## Computed mean nearest-neighbour distance, density of states near the Fermi level and density for crystals of space group R-3m that contain nitrogen

The table lists the mean nearest-neighbour distance, density of states near the Fermi level and density of 15 crystals of space group R-3m that contain nitrogen. All values come from calculations with PBEsol in VASP 6.6.1.

| crystal | mean nearest-neighbour distance (Å) | DOS within 0.2 eV of the Fermi level (states/eV per atom) | density (g/cm³) |
|---|---|---|---|
| CrMoN2 | 2.0698 | 0.64 | 7.9 |
| Hf2V3N5 | 2.1146 | 0.67 | 10.0 |
| Hf2Ti3N5 | 2.1561 | 0.37 | 9.3 |
| RuWN2 | 2.1423 | 0.59 | 13.3 |
| Zr2Hf2TiN5 | 2.2189 | 0.36 | 9.8 |
| Al2PN | 2.2190 | 0.20 | 3.5 |
| ZrMoN2 | 2.2029 | 0.53 | 8.3 |
| HfTi4N5 | 2.1265 | 0.42 | 7.5 |
| BaZrN2 | 2.3966 | 0.18 | 6.9 |
| Y2PN | 2.5589 | 0.14 | 5.2 |
| MoSiN2 | 1.9962 | 0.32 | 7.2 |
| Ti4MoN5 | 2.1019 | 0.42 | 6.3 |
| LuZrN2 | 2.2949 | 0.23 | 9.9 |
| TiTaNb2N4 | 2.1532 | 0.42 | 9.6 |
| Hf4VN5 | 2.1964 | 0.41 | 12.9 |

- The table shows a tendency for the density of states near the Fermi level to be lower when the mean nearest-neighbour distance is larger.
- One exception involves ZrMoN2 and MoSiN2. The mean nearest-neighbour distance of ZrMoN2 (2.2029 Å) exceeds that of MoSiN2 (1.9962 Å), while its density of states near the Fermi level (0.53 states/eV per atom) is higher than that of MoSiN2 (0.32 states/eV per atom).
- Compare Hf2V3N5 and HfTi4N5. Their mean nearest-neighbour distances almost agree, 2.1146 Å against 2.1265 Å, but their densities of states near the Fermi level differ clearly, 0.67 states/eV per atom against 0.42 states/eV per atom.